This table holds maximum shift of a host atom and defect formation energy of 13 phosphorus interstitials, each computed with PBEsol using VASP 6.6.1.

| crystal | crystal structure | defect | max. shift of a host atom (Å) | defect formation energy (eV) |
|---|---|---|---|---|
| K4Na4AsPCl2 | Pm | P interstitial, cell of 25 atoms | 0.946 | 0.7 |
| ScAlAsP | Pmn2_1 | P interstitial, cell of 33 atoms | 0.665 | 0.9 |
| Ga4Sb3P | Amm2 | P interstitial, cell of 33 atoms | 1.328 | 1.5 |
| AlIn6As6P | Cm | P interstitial, cell of 29 atoms | 0.873 | 2.1 |
| GaIn5As2P4 | Cm | P interstitial, cell of 25 atoms | 1.279 | 2.6 |
| GaAlP2 | P3m1 | P interstitial, cell of 37 atoms | 1.265 | 2.6 |
| GaIn4As2P3 | R3m | P interstitial, cell of 31 atoms | 0.927 | 2.7 |
| Al2GaIn2P5 | I-4m2 | P interstitial, cell of 31 atoms | 1.165 | 2.8 |
| Ga4As3P | Amm2 | P interstitial, cell of 33 atoms | 0.895 | 3.0 |
| AlGa2PN2 | Cm | P interstitial, cell of 25 atoms | 0.761 | 3.3 |
| Ga2AsP | R3m | P interstitial, cell of 33 atoms | 0.921 | 3.5 |
| GaP | wurtzite | P interstitial, cell of 37 atoms | 1.241 | 4.1 |
| BPO4 | I-4 | P interstitial, cell of 31 atoms | 0.814 | 4.9 |

The P interstitial in Ga4Sb3P has the largest maximum shift of a host atom (1.328 Å), the P interstitial in ScAlAsP the smallest (0.665 Å). Across these entries the defect formation energy and the maximum shift of a host atom vary without a clear pattern between them. Averaged over the 9 crystals that contain gallium, the maximum shift of a host atom is 1.087 Å, against 0.825 Å for the remaining ones.